**Films with (100) faces that contain gallium: computed density of states near the Fermi level and mean nearest-neighbour distance**

The table lists density of states near the Fermi level and mean nearest-neighbour distance for 10 films with (100) faces that contain gallium, calculated at the PBEsol level with VASP.

| crystal | crystal structure | film | DOS within 0.2 eV of the Fermi level (states/eV per atom) | mean nearest-neighbour distance (Å) |
|---|---|---|---|---|
| MgSc2Ga2(100) | P4/mbm | 3.6 Å | 1.3 | 2.770 |
| Ti3AlGaSn(100) | – | 8 Å, Sn at the surface | 1.0 | 2.750 |
| Ti3AlGaIn(100) | – | 8 Å, In at the surface | 1.2 | 2.747 |
| TiGaSb(100) | Fdd2 | 6.6 Å | 0.9 | 2.667 |
| Ti2Al3Ga3(100) | – | 8 Å, Al at the surface | 0.7 | 2.661 |
| Ti2Ga3Si3(100) | – | 8 Å, Si at the surface | 0.5 | 2.596 |
| Ta3Ga2(100) | P4/mbm | 6.8 Å | 0.8 | 2.595 |
| Y5Mn5Al3Ga2(100) | – | 10 Å, Ga at the surface | 1.0 | 2.587 |
| GaNiIrBi(100) | Pmn2_1 | 5.9 Å | 0.7 | 2.498 |
| GaIn2Sb2N(100) | I-4m2 | 6.1 Å | 0.2 | 2.412 |

The density of states near the Fermi level of MgSc2Ga2(100), 1.3 states/eV per atom, is the highest density of states near the Fermi level listed, while that of GaIn2Sb2N(100), 0.2 states/eV per atom, is the lowest density of states near the Fermi level. In general, the mean nearest-neighbour distance is larger where the density of states near the Fermi level is higher. The tendency does not hold for Y5Mn5Al3Ga2(100) and Ti2Al3Ga3(100). With a higher density of states near the Fermi level (1.0 states/eV per atom against 0.7 states/eV per atom), Y5Mn5Al3Ga2(100) still has a smaller mean nearest-neighbour distance (2.587 Å against 2.661 Å).